Calculated density, effective electron mass and volume per atom for crystals that contain hafnium

PBEsol calculations in VASP gave the density, effective electron mass and volume per atom listed here for 10 crystals that contain hafnium. Calculations of this kind do not show whether all of these crystals can be made, and some exist only on paper.

| crystal | structure | density (g/cm³) | electron mass (mₑ) | volume per atom (Å³) |
|---|---|---|---|---|
| HfGa4O8 | C2/m | 6.36 | 0.31 | 11.7 |
| ZrHfGe2O8 | P-4m2 | 6.08 | 0.55 | 12.3 |
| Ba2SrHf3O9 | Cmmm | 8.16 | 0.46 | 14.1 |
| Ba3Hf2TiO9 | P-3m1 | 7.74 | 0.65 | 13.7 |
| HfSnO3 | R3m | 8.15 | 0.37 | 14.1 |
| BaY2HfO6 | R32 | 6.54 | 0.48 | 15.0 |
| Mg2HfTiO6 | Fm-3m | 5.12 | 0.27 | 12.0 |
| HfCdAs2O8 | I-4m2 | 6.47 | 0.36 | 12.2 |
| HfPbO3 | I4/m | 8.69 | 0.38 | 16.6 |
| MgHfAs2 | I-42d | 5.41 | 0.81 | 27.1 |

The volume per atom ranges from 11.7 Å³ for HfGa4O8 to 27.1 Å³ for MgHfAs2. Where the volume per atom is larger, the effective electron mass is usually larger too. Compare HfPbO3 and Ba3Hf2TiO9: the volume per atom of HfPbO3 is larger (16.6 Å³ against 13.7 Å³), but its effective electron mass is smaller (0.38 mₑ against 0.65 mₑ).